The following table holds calculated density, density of states near the Fermi level, formation energy and volume per atom for 6 crystals that contain lanthanum. The calculations used PBEsol and were run in VASP.

| crystal | structure | density (g/cm³) | DOS within 0.2 eV of the Fermi level (states/eV per atom) | formation energy (eV/atom) | volume per atom (Å³) |
|---|---|---|---|---|---|
| La6AlSn | P4/mmm | 6.83 | 1.360 | -0.360 | 29.76 |
| La2As | I4/mmm | 7.08 | 1.294 | -1.016 | 27.57 |
| LaZnSb2 | P4/nmm | 7.39 | 0.408 | -0.671 | 25.15 |
| LaNdCl6 | P-6 | 4.10 | 0.934 | -2.397 | 25.07 |
| LaRuSi | P4/nmm | 7.14 | 0.723 | -0.804 | 20.77 |
| LaCo2C2 | I4/mmm | 7.90 | 0.489 | -0.265 | 11.80 |

Crystals with a higher density tend to have a lower density of states near the Fermi level, though not without exception. La6AlSn and LaNdCl6 depart from this pattern. The density is higher for La6AlSn (6.83 g/cm³) than for LaNdCl6 (4.10 g/cm³), yet the density of states near the Fermi level of La6AlSn, at 1.360 states/eV per atom, is higher than the 0.934 states/eV per atom found for LaNdCl6. A nearly equal density, 7.08 g/cm³ for La2As and 7.14 g/cm³ for LaRuSi, does not mean a similar density of states near the Fermi level. The values are 1.294 states/eV per atom and 0.723 states/eV per atom.